Listed below are the transverse speed of sound and density of 17 crystals that contain tin, each of them calculated at the r2SCAN level with the unnamed code.

```
crystal,transverse speed of sound (km/s),density (g/cm³)
SnO2 (I-42d),1.251,3.73
SiGe2Sn (P-4m2),3.094,4.89
Sn4Te3S5 (R3m),1.890,5.06
SiGe3Sn2 (Imm2),2.912,5.14
BaZr2SnO6 (Pmm2),3.267,6.01
Sn3PbSe2S2 (P4/mmm),2.244,6.16
SiGeSn2O8 (P2/m),4.505,6.29
Zn2SnO4 (spinel),2.884,6.46
V6AlSn (Pm-3),2.872,6.53
GeSnO4 (Cmmm),4.219,6.62
Zn6SnO8 (Fm-3m),3.090,6.65
Sc2FeGe2Sn4 (I4/mmm),2.148,6.65
V6SiSn (Pm-3),2.771,6.75
Cd2SnO4 (spinel),2.417,6.97
V6GeSn (Pm-3),1.259,7.29
ZnNiSn2 (P-3m1),2.244,7.90
Cu3Pd3Sn2 (P-6m2),2.100,10.23
```

Of all the crystals listed, SiGeSn2O8 shows the highest transverse speed of sound (4.505 km/s), while the lowest transverse speed of sound belongs to SnO2 (1.251 km/s). For the crystals considered here, knowing the density says little about the transverse speed of sound, as no consistent relation between them can be seen. V6AlSn and GeSnO4 share almost the same density (6.53 g/cm³ as against 6.62 g/cm³), and yet the transverse speed of sound of V6AlSn, 2.872 km/s, stands clearly apart from the 4.219 km/s of GeSnO4.